# Films with (0001) faces: density of states near the Fermi level and surface energy

Below you'll find density of states near the Fermi level and surface energy of 8 films with (0001) faces, as calculated with PBE in Quantum ESPRESSO 7.5.

```
crystal,crystal structure,film,DOS within 0.2 eV of the Fermi level (states/eV per atom),surface energy (J/m²)
Pd(0001),P6_3/mmc,6.8 Å,2.490,1.345
La(0001),P6_3/mmc,15.2 Å,1.700,0.689
TaSi2(0001),P6_422,6.6 Å,0.865,2.340
NbGe2(0001),P6_222,11.4 Å,0.776,1.744
Ti2O3(0001),R-3c,4.7 Å,0.665,1.042
In(0001),P6_3/mmc,13.8 Å,0.585,0.347
PdPt3Bi8(0001),R-3,11.7 Å,0.542,0.751
Al3Ni2(0001),P-3m1,19.7 Å,0.262,1.681
```

Density of states near the Fermi level and surface energy show no clear relation here. Of all entries, TaSi2(0001) shows the highest surface energy, 2.340 J/m², and In(0001) the lowest, 0.347 J/m².